Crystals of 5 elements: volume per atom and band gap

For 17 crystals of 5 elements, the volume per atom and band gap were calculated with PBEsol in VASP. The results are listed in the table below. Unlike the calculated properties, the mean atomic mass requires nothing beyond the formula.

```
crystal,structure,volume per atom (Å³),mean atomic mass (u),band gap (eV)
CsRbInAgI6,F-43m,39.918,120.2,0.00
Cd3Hg3Te3Se2S,Cm,30.878,126.0,0.00
CdAg2SnTe2Se2,Ama2,30.149,107.5,0.00
AlGaIn2Sb2As2,Pmm2,28.453,90.0,0.00
SrHfZnCd3Sb4,Pm,25.489,115.6,0.00
Zn2Hg2P2BrCl,P3m1,24.419,88.7,0.00
Na2AgAuTeSe,Pmm2,22.875,92.9,0.00
MgZn2Si2GeP6,Cm,19.970,39.1,0.00
Ba2ZrHfAg4O8,P-1,17.712,69.0,2.05
Ta2Nb2SbAs4P3,Cm,17.512,88.5,0.00
Zr2HfTi4TaSi8,Cm,15.506,59.9,0.00
BaCaWMoO8,I-4,14.630,48.8,3.67
ZrHfSnPb3O9,Cm,14.135,76.9,2.96
KLaTiRuO6,P4mm,11.808,42.3,0.00
Na2Li2ScNbN4,Pm,11.731,25.4,0.89
ZrHf4NbC2N4,Amm2,11.553,81.5,0.00
LaScAlGaO6,R3,10.796,37.7,4.56
```

No crystal in the table exceeds the volume per atom of CsRbInAgI6, which is 39.918 Å³, and none falls below that of LaScAlGaO6, which is 10.796 Å³. With some exceptions, the crystals with larger volumes per atom are also those with higher mean atomic masses. MgZn2Si2GeP6 and ZrHf4NbC2N4 run against this tendency. Although the volume per atom of MgZn2Si2GeP6 is larger, 19.970 Å³ as against 11.553 Å³, its mean atomic mass (39.1 u) is lower than that of ZrHf4NbC2N4 (81.5 u). Averaged over the 3 crystals that contain cadmium, the volume per atom is 28.839 Å³, compared with 18.644 Å³ for the rest.